What follows is a table of 6 crystals that contain aluminium together with their band gaps. The values are not measured but calculated, using PBEsol as implemented in Quantum ESPRESSO. It should be said that the structures were not relaxed in these calculations but had been relaxed beforehand with PBE. The mean atomic mass in the table is not a result of the calculations but follows directly from the chemical formula.

| crystal | mean atomic mass (u) | band gap (eV) |
|---|---|---|
| CaHfAl2O6 (Imm2) | 36.9 | 4.2 |
| AlInSbAs (R3m) | 84.6 | 0.0 |
| AlGa2In2N5 (C222) | 46.6 | 0.6 |
| Al2GaInO6 (P-3m1) | 33.5 | 2.4 |
| AlAs (zinc blende) | 51.0 | 1.4 |
| Al3GaO6 (R-3) | 24.7 | 4.5 |

The mean atomic mass broadly moves against the band gap, so that crystals whose band gap is larger tend to have a mean atomic mass that is lower. Compare CaHfAl2O6 and Al2GaInO6. Although the band gap of CaHfAl2O6 is larger (4.2 eV against 2.4 eV), its mean atomic mass (36.9 u) is higher than the 33.5 u of Al2GaInO6. Grouping the crystals shows a mean band gap of 3.7 eV for the 3 that contain oxygen, set against 0.7 eV for all the others.